The table listed the maximum shift of a host atom and outward shift of the neighbours of 12 point defects in crystals that contain molybdenum, calculated with PBE+D3(BJ) in VASP 6.6.1.

```
crystal     crystal structure                                            defect  max. shift of a host atom (Å)  mean outward shift of neighbours (Å)
W3MoSe3S5                P3m1  Se-on-W antisite (site 2 of 3), cell of 36 atoms                           0.20                                 0.122
NbMoSe2S2               P-6m2                      Nb vacancy, cell of 23 atoms                           0.07                                 0.048
TaWMo2S8                 Pmm2  S-on-Mo antisite (site 2 of 2), cell of 24 atoms                           0.06                                 0.037
NbMoS4                  P-6m2               Nb-on-Mo antisite, cell of 24 atoms                           0.03                                 0.030
TaW2MoSe8                Pmm2         W vacancy (site 1 of 2), cell of 23 atoms                           0.12                                 0.021
NbMo3S8                 P-6m2         S vacancy (site 1 of 4), cell of 35 atoms                           0.07                                 0.010
W2Mo2TeSe7               P3m1        W vacancy (next to 6 Se), cell of 35 atoms                           0.04                                −0.011
Mo2SeS3                Pmn2_1         S vacancy (site 2 of 3), cell of 23 atoms                           0.05                                −0.024
WMo3Se8                 P-6m2        Mo vacancy (site 1 of 2), cell of 35 atoms                           0.03                                −0.028
TaMoSe3S                 P3m1  S-on-Se antisite (site 1 of 3), cell of 24 atoms                           0.03                                −0.029
WMoTe2Se2                P3m1                      Mo vacancy, cell of 23 atoms                           0.12                                −0.073
TiMoSeS3                 P3m1                      Ti vacancy, cell of 23 atoms                           0.85                                −0.224
```

Sorting the crystals by maximum shift of a host atom left their values of outward shift of the neighbours without any clear pattern.